The calculations used LDA in VASP and cover 9 films that contain iridium. For each, the table gives the work function and density of states near the Fermi level. The crystal structures had been relaxed beforehand with a different method, r2SCAN.

| crystal | crystal structure | film | work function (eV) | DOS within 0.2 eV of the Fermi level (states/eV per atom) |
|---|---|---|---|---|
| IrSi2(111) | fluorite | 13.1 Å | 5.12 | 0.5 |
| Ba2IrO4(001) | I4/mmm | 6.6 Å | 2.43 | 0.5 |
| CoIrSiGe(100) | P2_1 | 18.4 Å | 4.84 | 0.6 |
| In2Ir(110) | antifluorite | 4.5 Å | 4.53 | 0.6 |
| ZrIr2MoSi2(100) | Pmn2_1 | 7.6 Å | 4.81 | 0.7 |
| Ti2NiIrSi2(100) | Pmn2_1 | 7.4 Å | 4.74 | 0.9 |
| IrW(001) | Pmma | 9.6 Å | 5.44 | 0.9 |
| Zr2Ir(101) | I4/mcm | 6.4 Å | 4.06 | 1.2 |
| IrRu(11-20) | R-3m | 8.1 Å | 4.94 | 1.4 |

The data give no clear sign that the work function depends on the density of states near the Fermi level. The largest work function in the table belongs to IrW(001), at 5.44 eV, and the smallest work function to Ba2IrO4(001), at 2.43 eV.